Crystals that contain oxygen, calculated longitudinal speed of sound, shear modulus and transverse speed of sound

Entries: 10 crystals that contain oxygen. For each, longitudinal speed of sound, shear modulus and transverse speed of sound as calculated with optPBE-vdW (VASP).

\begin{tabular}{lrrrr}
\hline
crystal & structure & longitudinal speed of sound (km/s) & shear modulus (GPa) & transverse speed of sound (km/s) \\
\hline
PbO & rock salt & 3.71 & 38.40 & 1.951 \\
InCuO2 & R-3m & 5.23 & 35.67 & 2.421 \\
CdO & rock salt & 4.92 & 46.10 & 2.438 \\
TaNbBi2O8 & P2 & 4.63 & 49.97 & 2.460 \\
ScIn2Cu3O6 & C2/m & 5.56 & 36.75 & 2.574 \\
Sc2InCu3O6 & C2/m & 6.01 & 39.80 & 2.820 \\
CuScO2 & R-3m & 6.64 & 45.47 & 3.202 \\
Mg2GeSnO6 & R3 & 7.17 & 84.39 & 4.053 \\
KLiTa2O6 & Fm-3m & 7.28 & 114.87 & 4.193 \\
CO & rock salt & 10.46 & 114.59 & 6.305 \\
\hline
\end{tabular}

The highest shear modulus belongs to KLiTa2O6 (114.87 GPa) and the lowest to InCuO2 (35.67 GPa). Crystals with a higher transverse speed of sound mostly have a higher shear modulus as well. Counterexample: transverse speed of sound of ScIn2Cu3O6 is higher than that of CdO (2.574 km/s, 2.438 km/s), yet the shear modulus of ScIn2Cu3O6 is lower (36.75 GPa, 46.10 GPa). One more deviation concerns Sc2InCu3O6 and TaNbBi2O8. Of the two, Sc2InCu3O6 has the higher transverse speed of sound, 2.820 km/s to 2.460 km/s. Its shear modulus (39.80 GPa) is nevertheless lower than that of TaNbBi2O8 (49.97 GPa).